Worked example: minimum direct gaps of crystals of space group Amm2 that contain oxygen

Using GPAW 26.7.0 with PBE, minimum direct gaps were computed for 11 crystals of space group Amm2 that contain oxygen, and these values make up the table below. Keep in mind that the mean atomic mass follows from the formula alone.

```
crystal,mean atomic mass (u),minimum direct gap (eV)
RbLaZr2O6,50.3,3.5
KLiTa2O6,50.4,2.6
HfPbO3,86.7,2.9
KScZr2O6,36.2,3.7
TiPbSO2,63.8,1.5
NaLiTa2O6,48.8,2.7
Ba2CaHf3O9,66.3,3.9
RbLiTa2O6,55.0,2.7
NaLaZr2O6,44.0,3.8
Zr2TiPb3O9,66.4,2.9
NbInSn2O6,54.1,2.3
```

No clear connection between mean atomic mass and minimum direct gap can be read from these values. Averaged over the 4 crystals that contain zirconium, the minimum direct gap comes to 3.5 eV, compared with 2.7 eV for the rest. Moving one element down its group yields NaLiTa2O6 2.7 eV, KLiTa2O6 2.6 eV, RbLiTa2O6 2.7 eV, but the minimum direct gap does not rise or fall consistently along it. Similar mean atomic mass does not guarantee similar minimum direct gap, as Ba2CaHf3O9 (66.3 u, 3.9 eV) and Zr2TiPb3O9 (66.4 u, 2.9 eV) show.